# Band gap and Poisson's ratio across crystals of space group R-3m

The table lists 10 crystals of space group R-3m with their band gap and Poisson's ratio. I calculated all values with PBE in VASP.

```
crystal   band gap (eV)  Poisson's ratio
MgPb3Se4          0.409            0.281
AgHF2             1.657            0.440
Cu3AgO2           0.660            0.437
CsRbCl2           4.815            0.280
Hf3PtS8           0.515            0.246
LiYS2             1.955            0.256
SiGe              0.380            0.199
KYS2              2.356            0.235
NaYS2             2.312            0.235
CaGe2             0.000            0.236
```

I find the highest Poisson's ratio for AgHF2 (0.440) and the lowest for SiGe (0.199). In this table, the Poisson's ratio and the band gap show no clear relation. NaYS2 and CaGe2 have nearly the same Poisson's ratio (0.235 and 0.236), but clearly different band gaps: 2.312 eV and 0.000 eV.